In the table below are the gap between filled and empty levels, change in volume per atom and distance to the site's neighbours of 10 point defects in crystals that contain potassium. These values were not taken from elsewhere but calculated by us with PBEsol in VASP.

```
crystal     crystal structure                                             defect  gap between filled and empty levels (eV)  change in volume (%)  mean distance to neighbours (Å)
KNa2BN2                I4/mmm                         Cu-doped, cell of 30 atoms                                     1.778                   1.0                            2.193
KNaMg2As2                Pmm2  12.5% Ge, −1.5% biaxial strain in the (100) plane                                     0.000                   0.3                            2.734
K3NaCr2O8               P-3m1                                           12.5% Br                                     0.000                  14.3                            2.333
KNaAl2Ge2                P4mm                                           12.5% Si                                     0.000                  -0.2                            2.562
KBi2SbO6                   R3                          P-doped, cell of 40 atoms                                     2.541                  -3.1                            1.756
K3SbO4                   P2/c                         Na-doped, cell of 32 atoms                                     2.000                  -2.1                            2.573
KAlSiO4                  P6_3                                            12.5% N                                     0.000                   2.3                            1.761
K2Al2Sb2O7              P-3m1                         Pb-doped, cell of 26 atoms                                     0.304                   1.6                            2.098
KLaSiS4                P2_1/m                          Y-doped, cell of 28 atoms                                     2.474                  -0.9                            2.780
KLaTi2O6               P4/mmm                                             25% Sb                                     0.000                   3.3                            1.989
```

Looking across the table, the gap between filled and empty levels and the change in volume per atom mostly move in opposite directions, so that a larger gap between filled and empty levels usually comes with a smaller change in volume per atom. This tendency does not hold everywhere. Pb-doped K2Al2Sb2O7 has a larger gap between filled and empty levels than KNaAl2Ge2 with 12.5% Si (0.304 eV against 0.000 eV), yet its change in volume per atom of 1.6 % is larger than the -0.2 % of KNaAl2Ge2 with 12.5% Si.